Listed here are 9 crystals that contain nickel together with their elastic constant C44, degree of spin polarisation near the Fermi level and elastic constant C11, each obtained from a PBEsol calculation in the unnamed code.

| crystal | structure | C44 (GPa) | degree of spin polarisation (%) | C11 (GPa) |
|---|---|---|---|---|
| Mn3AlNi4 | Im-3m | 123.12 | 43.5 | 161.53 |
| LiNi8 | I4/mmm | 132.77 | 74.7 | 339.76 |
| NiMoSi | half-Heusler | 46.25 | 18.7 | 256.50 |
| CaCoNiSn2 | I-4m2 | 15.66 | 7.4 | 110.39 |
| NaNi2 | cubic Laves | 62.27 | 20.5 | 166.13 |
| Ni7Cu | Fm-3m | 142.91 | 73.4 | 295.39 |
| MnNi4Ge3 | Im-3m | 73.22 | 5.5 | 187.16 |
| Ni2Ru2SiGe | P4mm | 66.14 | 21.7 | 239.01 |
| CaCoNiGe2 | I-4m2 | 62.75 | 4.4 | 169.20 |

There is a broad tendency for the elastic constant C44 to follow the degree of spin polarisation near the Fermi level, so that a higher degree of spin polarisation near the Fermi level mostly comes with a higher elastic constant C44. Not every pair follows it, however. For NaNi2 the degree of spin polarisation near the Fermi level is 20.5 % and for MnNi4Ge3 it is 5.5 %, so NaNi2 has the higher degree of spin polarisation near the Fermi level, but its elastic constant C44 of 62.27 GPa is lower than the 73.22 GPa found for MnNi4Ge3. NiMoSi and CaCoNiGe2 likewise run against the tendency, since NiMoSi combines the higher degree of spin polarisation near the Fermi level of the two, 18.7 % versus 4.4 %, with an elastic constant C44 of 46.25 GPa that is lower than the 62.75 GPa found for CaCoNiGe2. At 74.7 %, the degree of spin polarisation near the Fermi level of LiNi8 is the highest listed, whereas that of CaCoNiGe2, at 4.4 %, is the lowest. Taking only the 3 crystals that contain germanium, the degree of spin polarisation near the Fermi level averages 10.5 %, whereas the others average 39.7 %.